**Defect formation energy and maximum shift of a host atom for boron interstitials**

I calculated the defect formation energy and maximum shift of a host atom of 12 boron interstitials with r2SCAN, using the unnamed plane-wave code, and put the results in the table below.

| crystal | crystal structure | defect | defect formation energy (eV) | max. shift of a host atom (Å) |
|---|---|---|---|---|
| CoSi | P2_13 | B interstitial, cell of 33 atoms | 3.358 | 0.30 |
| Ba2Hg3Pd7O14 | C2/m | B interstitial, cell of 27 atoms | -1.507 | 1.24 |
| Zr2InC | P6_3/mmc | B interstitial, cell of 33 atoms | 1.681 | 0.15 |
| HfAl2 | P6_3/mmc | B interstitial, cell of 37 atoms | 2.405 | 0.56 |
| ThLuAl6 | P-6m2 | B interstitial, cell of 25 atoms | 1.191 | 0.09 |
| HfZn2 | cubic Laves | B interstitial, cell of 25 atoms | 1.380 | 0.53 |
| LaAu | Cmcm | B interstitial, −0.5% biaxial strain in the (001) plane, cell of 25 atoms | 1.188 | 0.16 |
| Li | fcc | B interstitial, cell of 37 atoms | 1.793 | 0.71 |
| In3Ni2 | P-3m1 | B interstitial, cell of 31 atoms | 2.633 | 0.33 |
| RuB2 | Pmmn | B interstitial, cell of 25 atoms | 3.128 | 0.14 |
| Ba2MoO4 | I4/mmm | B interstitial, cell of 36 atoms | 7.206 | 0.21 |
| Tl | hcp | B interstitial, −1% biaxial strain in the (0001) plane, cell of 37 atoms | 2.727 | 0.08 |

In this set, the defect formation energy and the maximum shift of a host atom don't seem to be connected in any obvious way. Of all the entries, the B interstitial in Ba2Hg3Pd7O14 comes out with the largest maximum shift of a host atom (1.24 Å), while the smallest maximum shift of a host atom belongs to the B interstitial in Tl (0.08 Å). The defects are neutral, and their energies refer to atoms exchanged with the pure elements.